## Data memo: elastic constant C12, volume per atom and transverse speed of sound of crystals that contain silicon

The table lists the elastic constant C12, volume per atom and transverse speed of sound of 8 crystals that contain silicon, calculated with PBEsol in the unnamed plane-wave code.

\begin{tabular}{lrrr}
\hline
crystal & C12 (GPa) & volume per atom (Å³) & transverse speed of sound (km/s) \\
\hline
Si4SnC5 (I-4) & 94 & 11.256 & 6.10 \\
VNiSi (half-Heusler) & 142 & 13.271 & 3.74 \\
PtIrSi (half-Heusler) & 147 & 14.803 & 2.51 \\
ThFe2Si2 (I4/mmm) & 146 & 15.226 & 3.27 \\
Nb3Si (Pm-3n) & 119 & 16.205 & 3.41 \\
SrPt2Si (P6\_222) & 97 & 19.861 & 1.90 \\
SiGe3 (P-4m2) & 23 & 22.005 & 3.39 \\
Cd2SiGeAs4 (I-4) & 49 & 24.297 & 2.39 \\
\hline
\end{tabular}

The extremes of volume per atom are 24.297 Å³ for Cd2SiGeAs4 and 11.256 Å³ for Si4SnC5. Sorting by transverse speed of sound shows a tendency: a higher transverse speed of sound is usually paired with a smaller volume per atom. One exception is Nb3Si against PtIrSi: Nb3Si has the higher transverse speed of sound (3.41 km/s against 2.51 km/s), yet its volume per atom is larger (16.205 Å³ against 14.803 Å³).